## Table of formation energy and density for crystals of space group P4mm that contain platinum

The table below gives calculated formation energy and density for 7 crystals of space group P4mm that contain platinum, obtained with PBEsol as implemented in VASP. Mean atomic mass depends only on the formula, so it is listed as given rather than computed.

```
crystal    mean atomic mass (u)  formation energy (eV/atom)  density (g/cm³)
Fe3NiPt                      84                     −0.0415             11.7
CaZrPt6B                    146                     −0.8500             15.4
Cu2Hg3Pt3                   164                      0.0326             16.8
Ti2CuPt                      89                     −0.4933             10.1
PdPtSiGe                    101                     −0.5102             11.2
MnNi9PdPt                    74                     −0.0351             10.8
MnFeCoPt                     91                     −0.0612             12.0
```

In most cases, the entries with a higher density are also those with a higher mean atomic mass. The trend does not hold for Fe3NiPt and Ti2CuPt. Although Fe3NiPt has the higher density of the two (11.7 g/cm³ versus 10.1 g/cm³), its mean atomic mass of 84 u is lower than that of Ti2CuPt (89 u). With 14.6 Å³ per atom against 12.0 Å³, Ti2CuPt is the less dense crystal, even though its atoms are heavier than those of Fe3NiPt.